For 8 crystals that contain silver, the mean nearest-neighbour distance, formation energy and density given below were calculated with r2SCAN using VASP 6.6.1.

```
crystal,mean nearest-neighbour distance (Å),formation energy (eV/atom),density (g/cm³)
AgRe (Cmmm),2.637,0.708,15.4
Ag2Hg4Pd3 (Fmm2),2.836,-0.083,13.5
NiAg (WC type),2.695,0.346,9.9
LaInAg2Se2O2 (P4mm),2.508,-1.451,7.2
InAgO (P4_222),2.127,-0.340,6.5
Al2CuAg (P-6m2),2.628,-0.072,6.3
Na2Ag4S3 (C2/m),2.579,-0.528,5.3
AgPO3 (R3m),1.679,-1.414,4.5
```

Crystals with a larger mean nearest-neighbour distance mostly have a higher formation energy as well. The tendency does not hold for Ag2Hg4Pd3 and AgRe. Although Ag2Hg4Pd3 has the larger mean nearest-neighbour distance, 2.836 Å compared with 2.637 Å, its formation energy of -0.083 eV/atom is lower than the 0.708 eV/atom of AgRe.